Table: band gaps of crystals of space group R32

The following table covers 7 crystals of space group R32. It shows their calculated band gaps, obtained with PBE+rVV10L in VASP. These results rest on structures relaxed with PBE, which is another method than the one used here. Keep in mind that the mean atomic mass is fixed by the formula. It is not an outcome of the calculations.

| crystal | band gap (eV) | mean atomic mass (u) |
|---|---|---|
| Na3W5 | 0.00 | 123.52 |
| Ba2Au3Sb3O8 | 0.00 | 84.93 |
| AlBiO3 | 1.27 | 56.79 |
| AlInO3 | 2.32 | 37.96 |
| AlGaO3 | 3.70 | 28.94 |
| YAlO3 | 4.05 | 32.78 |
| ScAlO3 | 4.35 | 23.99 |

The band gap and the mean atomic mass tend to move in opposite directions. A crystal with a larger band gap usually has a lower mean atomic mass. Not every pair fits. Compare YAlO3 (band gap 4.05 eV, mean atomic mass 32.78 u) with AlGaO3 (band gap 3.70 eV, mean atomic mass 28.94 u). The band gap is larger for YAlO3, and yet the mean atomic mass is higher.